Calculations with r2SCAN in the unnamed plane-wave code give the maximum shift of a host atom and density of states near the Fermi level of the 12 lithium interstitials listed in the table below.

\begin{tabular}{lrrrr}
\hline
crystal & crystal structure & defect & max. shift of a host atom (Å) & DOS within 0.4 eV of the Fermi level (states/eV per atom) \\
\hline
Ge7Pb & Pmm2 & Li interstitial, cell of 33 atoms & 0.095 & 0.13 \\
Si3GeC2 & Cmc2\_1 & Li interstitial, cell of 25 atoms & 0.107 & 0.17 \\
FeTe2 & Pnnm & Li interstitial, cell of 25 atoms & 0.113 & 0.57 \\
ZnCuS2 & P3m1 & Li interstitial, +2\% biaxial strain in the (0001) plane, cell of 37 atoms & 0.124 & 0.45 \\
NbSi3C4 & P3m1 & Li interstitial, cell of 33 atoms & 0.142 & 0.28 \\
SrCu2O3 & Cmmm & Li interstitial, cell of 37 atoms & 0.153 & 0.30 \\
Ti3AlN4 & P3m1 & Li interstitial, cell of 33 atoms & 0.201 & 0.45 \\
NbPS & Immm & Li interstitial, cell of 31 atoms & 0.210 & 0.44 \\
Ba2ZrNbO6 & P4/mmm & Li interstitial, cell of 31 atoms & 0.309 & 0.23 \\
Si5C3 & P3m1 & Li interstitial, cell of 33 atoms & 0.451 & 0.12 \\
Li & fcc & Li interstitial, cell of 37 atoms & 1.198 & 0.44 \\
NaLiGa8 & C2/m & Li interstitial, cell of 31 atoms & 1.282 & 0.18 \\
\hline
\end{tabular}

Of all the crystals in the table, the Li interstitial in NaLiGa8 has the largest maximum shift of a host atom, 1.282 Å, and the Li interstitial in Ge7Pb the smallest, 0.095 Å. One looks in vain here for a clear link between the maximum shift of a host atom and the density of states near the Fermi level.